Table of density, density of states near the Fermi level, formation energy and volume per atom for crystals of three elements

Using PBE+D3(BJ) as implemented in the unnamed plane-wave code, the density, density of states near the Fermi level, formation energy and volume per atom were computed for 9 crystals of three elements. The table summarizes these values.

```
crystal,density (g/cm³),DOS within 0.2 eV of the Fermi level (states/eV per atom),formation energy (eV/atom),volume per atom (Å³)
AgGaS2 (P-6m2),4.4,0.37,-0.148,22.799
Ti3Se4S2 (P-3m1),4.9,0.29,-1.229,19.720
NbMoS4 (Cm),5.0,0.49,-1.092,17.671
SnSeS (P6_3mc),5.6,0.39,-0.202,22.883
CuSn3O4 (Pmm2),5.9,0.23,-1.065,17.154
VPtS4 (P2/m),6.0,0.42,-0.614,17.387
TaPtS4 (P2/m),7.3,0.58,-0.678,19.127
Ga2CdPb2 (Cmmm),8.6,0.50,0.178,25.637
Re2TeSe3 (P3m1),10.0,0.80,-0.012,20.430
```

Of all the entries, CuSn3O4 shows the smallest volume per atom and Ga2CdPb2 the largest, with values of 17.154 Å³ and 25.637 Å³ respectively. As a rule, though not without exceptions, the crystals whose volume per atom is larger are also those whose formation energy is higher. A case that does not fit is that of Ti3Se4S2 and VPtS4. The volume per atom is 19.720 Å³ for Ti3Se4S2 and 17.387 Å³ for VPtS4, and the formation energy is -1.229 eV/atom and -0.614 eV/atom, so the crystal with the larger volume per atom here has the lower formation energy.